**Density and minimum direct gap for a set of crystals that contain beryllium**

Listed here are 9 crystals that contain beryllium with their density and minimum direct gap, each obtained from an SCAN calculation in VASP 6.6.1.

| crystal | structure | density (g/cm³) | minimum direct gap (eV) |
|---|---|---|---|
| BeO | wurtzite | 3.04 | 8.60 |
| MgBe2As2 | P-3m1 | 4.04 | 2.82 |
| BeSiN2 | I-42d | 3.26 | 4.21 |
| ZnBeS2 | P-4m2 | 3.43 | 3.63 |
| MgBe2P2 | P-3m1 | 2.45 | 3.13 |
| BeWO4 | F-43m | 3.58 | 5.40 |
| MgBeC4 | Cmmm | 2.01 | 2.90 |
| BeO | P4_2/mnm | 2.93 | 8.14 |
| Be2SeS | P-4m2 | 3.41 | 3.20 |

Here, density seems unrelated to minimum direct gap. Of the crystals listed, 3 contain oxygen. Their mean minimum direct gap is 7.38 eV, while the remaining ones average 3.31 eV. Among these crystals, BeO (wurtzite) has the largest minimum direct gap (8.60 eV) and MgBe2As2 the smallest (2.82 eV).